Volume per atom and effective electron mass across crystals of space group Pm

Below you'll find 11 crystals of space group Pm with their volume per atom and effective electron mass. These are calculated values. The method was r2SCAN, run in VASP.

| crystal | volume per atom (Å³) | electron mass (mₑ) |
|---|---|---|
| CsKGe2Br6 | 36.51 | 0.59 |
| Bi5Sb3S12 | 25.91 | 0.39 |
| Zn2Cd2Se3S | 24.89 | 0.12 |
| Al2Ga3In2BP8 | 20.36 | 0.35 |
| Zn4SeS3 | 20.32 | 0.18 |
| Al5InP4N2 | 17.52 | 0.25 |
| ZrHfSnPb3O9 | 14.24 | 0.38 |
| B12Bi2SbAs3P6 | 13.89 | 0.26 |
| Ta3VO10 | 13.41 | 2.55 |
| YScIn2N4 | 12.88 | 0.26 |
| Na2AsPH8O10 | 9.80 | 0.64 |

I see no clear relation between volume per atom and effective electron mass in this table. The effective electron mass ranges from 0.12 mₑ for Zn2Cd2Se3S to 2.55 mₑ for Ta3VO10. Split the table by whether the crystals contain oxygen. The 3 that do average 1.19 mₑ in effective electron mass, the others 0.30 mₑ.